### Surface energy and band gap of films with (11-20) faces, a worked exercise

We begin with a table of 11 films with (11-20) faces, giving the surface energy and band gap of each as calculated with PBE in the program GPAW.

| crystal | crystal structure | film | surface energy (J/m²) | band gap (eV) |
|---|---|---|---|---|
| NaBiS2(11-20) | R-3m | 4.1 Å | 0.23 | 2.276 |
| In2SbAs(11-20) | P3m1 | 4.5 Å | 0.28 | 1.562 |
| AlGaSbP(11-20) | R3m | 8.3 Å | 0.51 | 1.028 |
| K2PdC2(11-20) | P-3m1 | 5.2 Å | 0.26 | 0.961 |
| HfSiC2(11-20) | R3m | 6.6 Å | 1.50 | 0.793 |
| SiGe2Pb3(11-20) | P3m1 | 4.5 Å | 0.43 | 0.359 |
| Hf(11-20) | hcp | 4.8 Å | 1.81 | 0.000 |
| TaC(11-20) | P6_3mc | 6.9 Å | 2.17 | 0.000 |
| In2CO(11-20) | P3m1 | 5.6 Å | 0.95 | 0.000 |
| AgPt(11-20) | WC type | 7.0 Å | 1.41 | 0.000 |
| Rh(11-20) | hcp | 6.8 Å | 2.32 | 0.000 |

The surface energy is highest for Rh(11-20) (2.32 J/m²) and lowest for NaBiS2(11-20) (0.23 J/m²). The band gap and the surface energy broadly move in opposite directions: the crystals with a larger band gap are, for the most part, those with a lower surface energy. Compare HfSiC2(11-20) with In2CO(11-20). The band gap of HfSiC2(11-20) is larger (0.793 eV against 0.000 eV), while its surface energy is higher (1.50 J/m² against 0.95 J/m²).